Crystals of space group Cmme: density and volume per atom

Values of density and volume per atom were computed with SevenNet-l3i5 in SevenNet for 9 crystals of space group Cmme. They are listed below. The mean atomic mass depends only on the formula and is therefore not a calculated result.

```
crystal,mean atomic mass (u),density (g/cm³),volume per atom (Å³)
CuW,123.7,14.569,14.10
InAuO,109.3,9.427,19.25
NaAuSe,99.6,4.943,33.47
TaCoIrSi2,97.7,11.705,13.85
HfCoIrSi2,97.2,11.160,14.46
Pb2ClOF,97.0,7.286,22.10
NaAuO,78.7,6.658,19.62
TiCoIrSi2,71.0,8.422,14.01
Li3InS2,33.3,2.122,26.05
```

A larger volume per atom usually goes together with a lower density in this table. HfCoIrSi2 has a larger volume per atom than TiCoIrSi2 (14.46 Å³ against 14.01 Å³), but its density is higher (11.160 g/cm³ against 8.422 g/cm³). HfCoIrSi2 takes up more volume per atom than TiCoIrSi2, yet it has the higher density. The explanation is the mean atomic mass, which is 97.2 u for HfCoIrSi2 and only 71.0 u for TiCoIrSi2. With 33.47 Å³, NaAuSe has the largest volume per atom in the table, while TaCoIrSi2 has the smallest, 13.85 Å³.